For 6 crystals of space group P-42m that contain phosphorus, this entry gives lattice parameter c, volume per atom and formation energy as obtained from PBE calculations in the unnamed code. Unlike the other columns, the mean atomic mass requires no calculation beyond the formula.

<table>
<tr><th>crystal</th><th>c (Å)</th><th>volume per atom (Å³)</th><th>mean atomic mass (u)</th><th>formation energy (eV/atom)</th></tr>
<tr><td>Zn2CdSb2P4</td><td>6.2261</td><td>25.1</td><td>67.8</td><td>0.165</td></tr>
<tr><td>ZnCd2Sb2P4</td><td>6.0045</td><td>26.0</td><td>73.1</td><td>0.166</td></tr>
<tr><td>MgZn2As2P4</td><td>5.8508</td><td>21.5</td><td>47.6</td><td>0.016</td></tr>
<tr><td>Mg2ZnAs2P4</td><td>5.8215</td><td>22.2</td><td>43.1</td><td>-0.055</td></tr>
<tr><td>Ga4SbAs2P</td><td>5.7957</td><td>24.5</td><td>72.7</td><td>-0.285</td></tr>
<tr><td>Al4SbAs2P</td><td>5.7925</td><td>24.3</td><td>51.3</td><td>-0.407</td></tr>
</table>

- The formation energy and the lattice parameter c mostly rise together in this table.
- Against the trend, ZnCd2Sb2P4 combines a higher formation energy than Zn2CdSb2P4 (0.166 eV/atom versus 0.165 eV/atom) with a smaller lattice parameter c (6.0045 Å versus 6.2261 Å).
- Of the crystals listed, Zn2CdSb2P4 has the largest lattice parameter c, 6.2261 Å, and Al4SbAs2P the smallest, 5.7925 Å.